Computed interlayer binding energy and band gap for sheets that contain scandium

Listed below are 7 sheets that contain scandium together with their interlayer binding energy and band gap. These quantities were computed at the PBE+D3(BJ) level, and VASP was used for all calculations.

```
crystal                       form  binding energy of the two layers (J/m²)  band gap (eV)
ScSbTe2Se     parallel, Te over Se                                   0.4444          0.000
Sc2Te2Se      parallel, Te over Te                                   0.4000          0.427
ScBiTeSe2  turned 180°, Te over Sc                                   0.3608          0.182
ScGaS3         parallel, S over Ga                                   0.3423          0.000
Sc2CdSe4   turned 180°, Se over Sc                                   0.3039          1.081
ScSbTe3    turned 180°, Te over Te                                   0.2645          0.147
ScInTe2S       parallel, S over Te                                   0.2451          0.000
```

When the interlayer binding energy is compared with the band gap, no clear pattern emerges. Averaged over the 4 crystals that contain selenium, the interlayer binding energy is 0.3773 J/m². For the rest of the table, the average is 0.2840 J/m². The interlayer binding energy ranges from 0.2451 J/m² for ScInTe2S to 0.4444 J/m² for ScSbTe2Se.